### Data on crystals of space group Imm2: bulk modulus and band gap

The following data cover 6 crystals of space group Imm2. Their bulk modulus and band gap were calculated with r2SCAN+D3(BJ), using VASP.

| crystal | bulk modulus (GPa) | band gap (eV) |
|---|---|---|
| Ga3As2P | 81.10 | 1.473 |
| Ga3SbAsP | 71.04 | 0.723 |
| Al3Sb2P | 67.15 | 1.113 |
| In3As2P | 63.08 | 0.447 |
| In3SbAsP | 57.71 | 0.159 |
| In3Sb2P | 52.10 | 0.146 |

The bulk modulus ranges from 52.10 GPa for In3Sb2P to 81.10 GPa for Ga3As2P. The bulk moduli and band gaps broadly rise together: crystals with a higher bulk modulus mostly show a larger band gap.

The tendency does not hold for Ga3SbAsP and Al3Sb2P. Here the crystal with the higher bulk modulus, Ga3SbAsP (71.04 GPa against 67.15 GPa), has the smaller band gap (0.723 eV against 1.113 eV). For the 3 crystals that contain indium, the bulk modulus averages 57.63 GPa. The remaining entries average 73.10 GPa.